**The electron affinity, band gap and ionisation energy of selected films with (111) faces, as calculated**

What follows is a table of electron affinity, band gap and ionisation energy for 15 films with (111) faces, computed with Quantum ESPRESSO at the PBE level.

```
crystal,crystal structure,film,electron affinity (eV),band gap (eV),ionisation energy (eV)
CdF2(111),fluorite,9.5 Å,5.24,3.06,8.3
CaF2(111),fluorite,9.4 Å,1.45,6.59,8.0
Cs2PbCl6(111),Fm-3m,12.5 Å,5.44,1.53,7.0
PbF2(111),fluorite,13.8 Å,2.42,4.28,6.7
Sr3H4Br2(111),–,"10 Å, Br at the surface",4.55,2.08,6.6
Si4Cl(111),–,"13 Å, H-capped, Cl at the surface",4.86,0.88,5.7
MgTe2(111),Pa-3,12.3 Å,4.85,0.72,5.6
Si4H(111),–,"13 Å, H-capped, H at the surface",3.78,1.01,4.8
Si(111),diamond,"12.6 Å, H-capped",3.79,1.00,4.8
Ge(111),diamond,"16.6 Å, H-capped",4.26,0.16,4.4
SrH2(111),fluorite,13.5 Å,2.63,1.44,4.1
Li2O(111),antifluorite,5.3 Å,1.08,2.85,3.9
C(111),diamond,"10.3 Å, H-capped",0.84,2.78,3.6
Rb2S(111),antifluorite,9.0 Å,1.17,1.71,2.9
CsRbS(111),–,"9 Å, Cs at the surface",0.96,1.52,2.5
```

The electron affinity ranges from 0.84 eV for C(111) up to 5.44 eV for Cs2PbCl6(111). A larger electron affinity mostly goes together with a higher ionisation energy in this set, with some exceptions. An example that runs the other way is MgTe2(111), whose electron affinity of 4.85 eV is larger than the 1.45 eV of CaF2(111), while its ionisation energy, 5.6 eV, is lower than the 8.0 eV found for CaF2(111).